The volume per atom, Fermi velocity and density of states near the Fermi level shown here for 14 crystals of space group I4/mmm come from PBEsol calculations run in the unnamed plane-wave code.

| crystal | volume per atom (Å³) | mean Fermi velocity (×10⁵ m/s) | DOS within 0.2 eV of the Fermi level (states/eV per atom) |
|---|---|---|---|
| Al3W | 14.9 | 3.8 | 0.67 |
| Ag3Au | 16.7 | 12.9 | 0.27 |
| Al2Pt | 14.9 | 9.6 | 0.24 |
| Ti2GaCu | 14.4 | 3.2 | 1.08 |
| Ti2InCu | 16.0 | 3.4 | 1.24 |
| Ti2AlCu | 14.7 | 3.2 | 1.16 |
| Pt3W | 15.0 | 4.2 | 0.69 |
| Cu3Pd | 12.2 | 7.8 | 0.34 |
| TaAu2 | 17.0 | 3.9 | 0.69 |
| NbAl2 | 16.1 | 4.4 | 0.73 |
| Pd3Sn | 15.7 | 8.0 | 0.34 |
| Cu2AgPt | 13.6 | 8.7 | 0.28 |
| Si2Sn | 18.9 | 12.5 | 0.46 |
| HfAl3 | 16.9 | 6.4 | 0.32 |

In most cases, the crystals whose Fermi velocity is higher have a lower density of states near the Fermi level. Against the tendency, NbAl2 has a higher Fermi velocity than Al3W (4.4 ×10⁵ m/s against 3.8 ×10⁵ m/s) and still a density of states near the Fermi level that is higher, 0.73 states/eV per atom against 0.67 states/eV per atom. The comparison of Si2Sn with HfAl3 gives one more exception. Here Si2Sn shows the higher Fermi velocity, 12.5 ×10⁵ m/s against 6.4 ×10⁵ m/s, whereas its density of states near the Fermi level of 0.46 states/eV per atom is higher than the value of 0.32 states/eV per atom for HfAl3. The 3 crystals that contain titanium have a mean Fermi velocity of 3.3 ×10⁵ m/s, the others one of 7.5 ×10⁵ m/s.